### Results for crystals of two elements: mean nearest-neighbour distances

This table collects the mean nearest-neighbour distances of 9 crystals of two elements. The values come from r2SCAN+SOC calculations carried out in the unnamed code. Unlike the other columns, the mean atomic mass requires no calculation, only the formula.

| crystal | mean atomic mass (u) | mean nearest-neighbour distance (Å) |
|---|---|---|
| TaGe2 (P6_222) | 109 | 2.6592 |
| W2C (CdI2 type) | 127 | 2.1205 |
| LaAl2 (cubic Laves) | 64 | 3.0401 |
| Li3Bi (I4/mmm) | 57 | 2.9004 |
| MoP (WC type) | 63 | 2.4533 |
| MgTe (NiAs type) | 76 | 2.9752 |
| InAu (NiAs type) | 156 | 2.8215 |
| YGa2 (P6/mmm) | 76 | 2.6649 |
| FeS2 (Pnnm) | 40 | 2.2199 |

The mean nearest-neighbour distance and the mean atomic mass show no evident connection here. At the two ends of the range in mean nearest-neighbour distance stand LaAl2, with 3.0401 Å, and W2C, with 2.1205 Å.